Crystals of space group P4/mmm that contain oxygen, minimum direct gap and effective electron mass

For 11 crystals of space group P4/mmm that contain oxygen I computed the minimum direct gap and effective electron mass using vdW-DF-cx as implemented in SIESTA. The values are collected below. The geometries come from an earlier relaxation with PBEsol. The column with mean atomic mass is taken from the formula, not from any calculation.

```
crystal	mean atomic mass (u)	minimum direct gap (eV)	electron mass (mₑ)
Ca2ZrSnO6	38.6	3.61	0.359
Ca2TiSnO6	34.3	2.51	0.634
ZrSnPb2O6	72.0	2.41	0.265
KLaSn2O6	51.1	1.76	0.189
TiGe2SnO6	40.8	1.92	0.279
BaSr2Sn3O9	54.2	1.59	0.167
Sr2HfPbO6	65.7	1.18	0.212
BaSn3Pb2O9	70.1	1.35	0.204
BaCa2Sn3O9	47.8	1.93	0.187
BaCaHf2O6	63.0	3.88	0.463
Ba4Zr3SnO12	56.7	2.93	0.577
```

Of all entries, Ca2TiSnO6 comes out with the largest effective electron mass (0.634 mₑ), while BaSr2Sn3O9 has the smallest (0.167 mₑ). Where the effective electron mass is larger, the minimum direct gap tends to be larger too, with some exceptions. Compare Sr2HfPbO6 with BaCa2Sn3O9: the first has the larger effective electron mass (0.212 mₑ against 0.187 mₑ) and still the smaller minimum direct gap (1.18 eV against 1.93 eV). A further exception appears when I compare Ca2TiSnO6 with Ca2ZrSnO6. Ca2TiSnO6 has the larger effective electron mass of the two, 0.634 mₑ against 0.359 mₑ, yet the minimum direct gap of Ca2TiSnO6 is smaller, with 2.51 eV against 3.61 eV for Ca2ZrSnO6.

I cannot tell from these calculations whether every one of these crystals can be made. Some are known only on paper.